Recorded below are the change in volume per atom and distance to the site's neighbours of 10 point defects in crystals that contain silicon. Every value was calculated with PET-MAD-S 1.6 using UPET.

| crystal | crystal structure | defect | change in volume (%) | mean distance to neighbours (Å) |
|---|---|---|---|---|
| SiC | R3m | Sb-doped, cell of 40 atoms | 2.33 | 2.05 |
| Si3Ge6Sn | Cm | B-doped, cell of 30 atoms | -3.14 | 2.11 |
| Si12Ge3Sn | Cm | P-doped, cell of 48 atoms | -0.40 | 2.36 |
| NiSi2 | fluorite | 25% Cu | 4.22 | 2.40 |
| SiGe | wurtzite | 5.56% Ga | 0.36 | 2.42 |
| SiPbS3 | R3c | 12.5% Bi | 0.47 | 2.56 |
| PtSi | Pnma | 12.5% Ag | 1.20 | 2.72 |
| TiTaSi4 | F222 | 16.7% Sc | 1.33 | 2.73 |
| ZrCuSiAs | P4/nmm | 12.5% Ge, +2% biaxial strain in the (001) plane | 0.12 | 2.75 |
| SiSn | R3m | 5% Sb | 0.21 | 2.81 |

No crystal in the table exceeds NiSi2 with 25% Cu in change in volume per atom (4.22 %), and none falls below B-doped Si3Ge6Sn (-3.14 %). Ordering the crystals by distance to the site's neighbours does not bring the change in volume per atom into any recognisable order. For NiSi2 with 25% Cu and SiGe with 5.56% Ga the distance to the site's neighbours is nearly equal (2.40 Å, 2.42 Å), while the change in volume per atom differs markedly (4.22 %, 0.36 %).